# Calculated elastic constant C11 and lattice parameter a for crystals of space group P-6m2 that contain germanium

The table lists elastic constant C11 and lattice parameter a for 9 crystals of space group P-6m2 that contain germanium. All values were calculated with PBEsol in GPAW 26.7.0.

```json
[
  {"crystal": "RuMoGe", "C11 (GPa)": 448, "a (Å)": 4.21},
  {"crystal": "TaRuGe", "C11 (GPa)": 421, "a (Å)": 4.25},
  {"crystal": "NbRuGe", "C11 (GPa)": 411, "a (Å)": 4.25},
  {"crystal": "VRuGe", "C11 (GPa)": 392, "a (Å)": 4.15},
  {"crystal": "Cr3Ge2", "C11 (GPa)": 304, "a (Å)": 4.04},
  {"crystal": "Fe3Ge2", "C11 (GPa)": 279, "a (Å)": 3.95},
  {"crystal": "SiGe3", "C11 (GPa)": 146, "a (Å)": 3.97},
  {"crystal": "Ge3C", "C11 (GPa)": 127, "a (Å)": 3.60},
  {"crystal": "Ge3Sn", "C11 (GPa)": 110, "a (Å)": 4.17}
]
```

The highest elastic constant C11 is that of RuMoGe, at 448 GPa. The lowest elastic constant C11 is that of Ge3Sn, at 110 GPa. The lattice parameter a follows the elastic constant C11 in most cases. A higher elastic constant C11 tends to mean a larger lattice parameter a. Compare Fe3Ge2 with Ge3Sn. Fe3Ge2 has the higher elastic constant C11 (279 GPa against 110 GPa), but its lattice parameter a is smaller (3.95 Å against 4.17 Å). Crystals that contain ruthenium number 4. On average their elastic constant C11 is 418 GPa. For the remaining crystals it is 193 GPa. Down one group: VRuGe 392 GPa, NbRuGe 411 GPa, TaRuGe 421 GPa. The elastic constant C11 rises at each step.